Table of density, formation energy and mean nearest-neighbour distance for crystals of three elements

The density, formation energy and mean nearest-neighbour distance given here for 13 crystals of three elements come from AM05 calculations in VASP. The mean atomic mass is taken from the formula, not from any calculation.

| crystal | structure | density (g/cm³) | formation energy (eV/atom) | mean atomic mass (u) | mean nearest-neighbour distance (Å) |
|---|---|---|---|---|---|
| Sc2PC2 | I4/mmm | 3.88 | -0.457 | 29.0 | 1.929 |
| CoNiP2 | P4/mmm | 6.83 | -0.197 | 44.9 | 2.407 |
| V6FeGe | Pm-3 | 7.19 | -0.287 | 54.3 | 2.337 |
| Al3GaRu2 | C2 | 7.14 | -0.625 | 58.8 | 2.560 |
| HfMoC2 | P-4m2 | 8.97 | 0.100 | 74.6 | 2.043 |
| In2AsP | P-4m2 | 5.18 | -0.208 | 83.9 | 2.581 |
| ZnNiPd2 | P4/mmm | 10.73 | -0.276 | 84.2 | 2.569 |
| ZrAlCd2 | Heusler | 7.26 | 0.108 | 85.8 | 2.943 |
| HfW2C3 | P-3m1 | 15.04 | -0.239 | 97.0 | 2.188 |
| Cd4TeSe3 | Pmm2 | 5.62 | -0.533 | 101.8 | 2.671 |
| Ga3In2Sb5 | R3m | 5.57 | -0.101 | 104.8 | 2.698 |
| TiTaRu2 | P4/mmm | 12.17 | -0.521 | 107.7 | 2.655 |
| Sn3PbSe4 | Pm-3m | 6.76 | -0.443 | 109.9 | 3.001 |

Crystals with a larger mean nearest-neighbour distance mostly have a higher mean atomic mass. The tendency fails for CoNiP2 compared with HfMoC2: mean nearest-neighbour distance 2.407 Å against 2.043 Å, yet mean atomic mass 44.9 u against 74.6 u, so its mean atomic mass is lower despite its larger mean nearest-neighbour distance. Another exception concerns Al3GaRu2, whose mean nearest-neighbour distance of 2.560 Å is larger than the 2.188 Å of HfW2C3, but whose mean atomic mass of 58.8 u is lower than the 97.0 u of HfW2C3. Of these crystals, Sn3PbSe4 has the largest mean nearest-neighbour distance, at 3.001 Å, and Sc2PC2 the smallest mean nearest-neighbour distance, at 1.929 Å.